Computed values: density of states near the Fermi level and Young's modulus of crystals that contain tin

CP2K was used with LDA to calculate the density of states near the Fermi level and Young's modulus of 8 crystals that contain tin. The table gives the results. The mean atomic mass was worked out from the formula. The calculations did not produce it.

```
crystal	mean atomic mass (u)	DOS within 0.2 eV of the Fermi level (states/eV per atom)	Young's modulus (GPa)
Si4GeSn3 (Cm)	67.64	0.11	96.55
Sn2NClF4 (Pmmm)	45.36	0.65	80.50
GeSn6C (Pm)	99.61	0.22	67.66
GeSn (rock salt)	95.67	0.50	61.37
Ge3Sn (P-4m2)	84.15	0.03	105.12
Cu3Ag3Sn2 (Pmm2)	93.96	0.26	84.14
GeSn (zinc blende)	95.67	0.02	90.89
Ge7Sn (P-43m)	78.39	0.02	115.58
```

The density of states near the Fermi level tends to fall as the Young's modulus rises. It is mostly lower where the Young's modulus is higher. Ge3Sn and GeSn (zinc blende) break the tendency. With 105.12 GPa, the Young's modulus of Ge3Sn is higher than the 90.89 GPa of GeSn (zinc blende). Its density of states near the Fermi level, 0.03 states/eV per atom, is higher than the 0.02 states/eV per atom of GeSn (zinc blende). The Young's modulus ranges from 61.37 GPa for GeSn (rock salt) to 115.58 GPa for Ge7Sn.